### Crystals that contain oxygen: mean nearest-neighbour distance, formation energy and density

Values of mean nearest-neighbour distance, formation energy and density for 8 crystals that contain oxygen are given below. They were computed with MACE using MACE-MPA-0+D3(BJ). Unlike the other columns, mean atomic mass does not come from the calculations but from the formula.

| crystal | structure | mean nearest-neighbour distance (Å) | formation energy (eV/atom) | mean atomic mass (u) | density (g/cm³) |
|---|---|---|---|---|---|
| Na2BH4ClO4 | P4/nmm | 1.3694 | −1.7976 | 13 | 2.1 |
| Li8SiO6 | P6_3cm | 1.8404 | −2.3707 | 12 | 2.2 |
| Mg2ZrSiO6 | Pmm2 | 1.8541 | −2.8016 | 26 | 3.6 |
| ZrSiO4 | Pmmm | 1.8937 | −2.9243 | 31 | 4.8 |
| ZrGeO4 | Cmmm | 1.9465 | −2.6318 | 38 | 5.6 |
| ZrGe2SnO6 | R3m | 2.0191 | −2.0565 | 45 | 5.2 |
| Sr2GaSbO6 | I4/m | 2.1145 | −2.5060 | 46 | 6.2 |
| CdPbO2 | P4mm | 2.2692 | −1.0578 | 88 | 8.2 |

In most cases, the larger the mean nearest-neighbour distance, the higher the mean atomic mass. Li8SiO6 departs from the tendency relative to Na2BH4ClO4: mean nearest-neighbour distance 1.8404 Å against 1.3694 Å, mean atomic mass 12 u against 13 u. Its mean atomic mass is thus lower although its mean nearest-neighbour distance is larger. The largest mean nearest-neighbour distance in the table is that of CdPbO2 (2.2692 Å), the smallest that of Na2BH4ClO4 (1.3694 Å).